PBE calculations in SIESTA gave the work function and mean nearest-neighbour distance listed here for 8 films with (0001) faces.

| crystal | crystal structure | film | work function (eV) | mean nearest-neighbour distance (Å) |
|---|---|---|---|---|
| Sn3F(0001) | – | 12 Å, H-capped, F at the surface | 7.063 | 2.42 |
| Cu(0001) | hcp | 12.3 Å | 4.679 | 2.55 |
| Sb(0001) | – | 15 Å, Sb at the surface | 3.962 | 2.94 |
| Al(0001) | P6_3/mmc | 4.6 Å | 3.922 | 2.84 |
| Ti(0001) | – | 9 Å, Ti at the surface | 3.791 | 2.75 |
| ScCd3(0001) | – | 7 Å, Cd at the surface | 3.529 | 3.08 |
| Mg2ScCd(0001) | – | 7 Å, Mg at the surface | 3.309 | 3.07 |
| ScCdHg2(0001) | – | 7 Å, Hg at the surface | 2.692 | 3.07 |

In most pairs of crystals, the one with the larger work function had the smaller mean nearest-neighbour distance. Against this tendency, Sb(0001) had a larger work function than Ti(0001) (3.962 eV and 3.791 eV) but a larger mean nearest-neighbour distance (2.94 Å and 2.75 Å). Crystals that contain cadmium, 3 in all, averaged 3.177 eV in work function, against 4.683 eV for the remaining ones. The largest work function was found for Sn3F(0001), at 7.063 eV. The smallest work function was that of ScCdHg2(0001), at 2.692 eV.